### A survey of iron-doped crystals by calculated density of states near the Fermi level, substitution energy, distance to the site's neighbours and maximum atomic spin moment

The table below collects the calculated density of states near the Fermi level, substitution energy, distance to the site's neighbours and maximum atomic spin moment of 10 iron-doped crystals, obtained with HSE06 in the unnamed plane-wave code.

```
crystal  crystal structure                      defect  DOS within 0.4 eV of the Fermi level (states/eV per atom)  substitution energy (eV)  mean distance to neighbours (Å)  max. spin moment of an atom (μB)
NbN                WC type  Fe-doped, cell of 36 atoms                                                      0.073                       2.9                             2.26                             3.340
WSi2                I4/mmm  Fe-doped, cell of 27 atoms                                                      0.073                       1.7                             2.58                             2.470
TaAl3               I4/mmm  Fe-doped, cell of 36 atoms                                                      0.164                       0.6                             2.81                             3.438
Au5Sn                  R32  Fe-doped, cell of 24 atoms                                                      0.225                       0.2                             2.92                             3.634
Cu3Sn             P6_3/mmc  Fe-doped, cell of 24 atoms                                                      0.239                       0.8                             2.68                             3.553
MoP                WC type  Fe-doped, cell of 36 atoms                                                      0.299                       1.5                             2.42                             2.899
Al2Pt         antifluorite  Fe-doped, cell of 48 atoms                                                      0.336                       3.5                             2.54                             2.437
Ni2Ge             P6_3/mmc  Fe-doped, cell of 36 atoms                                                      0.382                       1.0                             2.55                             2.712
MnPd             CsCl type  Fe-doped, cell of 32 atoms                                                      0.411                       1.0                             2.68                             4.542
Ru                     hcp  Fe-doped, cell of 36 atoms                                                      0.597                       0.3                             2.67                             3.441
```

In this table the substitution energy and the density of states near the Fermi level show no clear relation. Here the defects carry no charge, and their energies assume exchange of atoms with the pure elements.